# Band gaps, calculated for crystals of space group R3m that contain oxygen

This brief covers 12 crystals of space group R3m that contain oxygen. Their band gaps were calculated with G0W0@PBE, run in VASP 6.6.1. The geometries used were relaxed with PBEsol in advance. The mean atomic mass is fixed by the formula and does not depend on the calculations.

```
crystal  mean atomic mass (u)  band gap (eV)
Tl3SbO3                 111.8            1.8
ScGaO3                   32.5            3.4
Ga2O3                    37.5            3.5
PbTiO3                   60.6            3.9
AlInO3                   38.0            4.0
Sc2O3                    27.6            4.9
RbBrO3                   42.7            6.2
NaHO                     13.3            6.3
ScAlO3                   24.0            6.4
LiCNO                    12.2            7.7
LiHO                      8.0            7.8
RbClO3                   33.8            8.6
```

RbClO3 has the largest band gap (8.6 eV), while Tl3SbO3 has the smallest band gap (1.8 eV). The band gap and the mean atomic mass broadly run in opposite directions: crystals with a larger band gap generally have a lower mean atomic mass. RbBrO3 and ScGaO3 run against this: RbBrO3 has the larger band gap (6.2 eV against 3.4 eV), yet its mean atomic mass is higher, 42.7 u against 32.5 u.